This table holds calculated values of the distance to the site's neighbours, change in volume per atom and density of states near the Fermi level for 9 point defects in crystals that contain ruthenium, obtained with PBEsol in the unnamed plane-wave code.

```
crystal    crystal structure                      defect  mean distance to neighbours (Å)  change in volume (%)  DOS within 0.4 eV of the Fermi level (states/eV per atom)
Sr2RuSnO6               I4/m  Al-doped, cell of 40 atoms                             1.95                -2.633                                                       0.33
BaRuO3                P6_3mc                     8.33% F                             2.15                -0.261                                                       0.55
BaRu2As2              I4/mmm  Ga-doped, cell of 25 atoms                             2.46                -0.640                                                       0.41
Al2NiRu              Heusler  Si-doped, cell of 32 atoms                             2.48                -0.406                                                       0.40
V15Ru                  Pm-3m  Fe-doped, cell of 32 atoms                             2.52                -0.912                                                       1.33
CoRu                  P4/mmm  Cu-doped, cell of 32 atoms                             2.56                -0.462                                                       1.43
Nb3Ru                 P4/mmm  Ti-doped, cell of 32 atoms                             2.77                -0.349                                                       0.65
ZrRuP                   Pnma                    12.5% Hf                             2.84                -0.182                                                       0.55
Al3Cu2Ru                Pmma  Pb-doped, cell of 24 atoms                             2.84                 3.622                                                       0.35
```

Where the distance to the site's neighbours is larger, the change in volume per atom is mostly larger too. Compared with BaRuO3 with 8.33% F, Fe-doped V15Ru has a larger distance to the site's neighbours, 2.52 Å against 2.15 Å, but a change in volume per atom that is smaller, -0.912 % against -0.261 %.